For 15 crystals of space group Fmm2, the mean nearest-neighbour distance and lattice parameter b were calculated with HSE06 in the unnamed code. The results are given in the following table. Not every crystal considered here is necessarily one that can be made. Calculations of this kind do not decide that, and some of the crystals exist only on paper.

| crystal | mean nearest-neighbour distance (Å) | b (Å) |
|---|---|---|
| Si3Ge4SnC8 | 1.939 | 6.424 |
| SiGe4Sn3C8 | 1.991 | 6.659 |
| AlB3As2P2 | 2.061 | 6.959 |
| Al3BAs2P2 | 2.179 | 7.605 |
| Nb4C3N | 2.234 | 6.029 |
| CdAg2GeSe2S2 | 2.395 | 8.255 |
| Ge2Se3S | 2.429 | 8.611 |
| Al6Ag2As3PTe4 | 2.531 | 8.233 |
| Sn2Se3S | 2.563 | 8.922 |
| Ta3MoSi2 | 2.576 | 8.596 |
| Pb2Se3S | 2.580 | 9.010 |
| ZrTa2MoSi2 | 2.606 | 8.784 |
| Co2Sn3Pb | 2.702 | 9.016 |
| AlCu2Sn3 | 2.759 | 9.355 |
| Co2SnPb3 | 2.766 | 9.115 |

A tendency is apparent: where the lattice parameter b is larger, the mean nearest-neighbour distance is usually larger as well. The tendency is not followed by SiGe4Sn3C8 and Nb4C3N. Here SiGe4Sn3C8 has the larger lattice parameter b, 6.659 Å compared with 6.029 Å, while its mean nearest-neighbour distance of 1.991 Å is smaller than the value of 2.234 Å for Nb4C3N. A monotonic increase in lattice parameter b is seen down the group in the series Ge2Se3S 8.611 Å, Sn2Se3S 8.922 Å, Pb2Se3S 9.010 Å.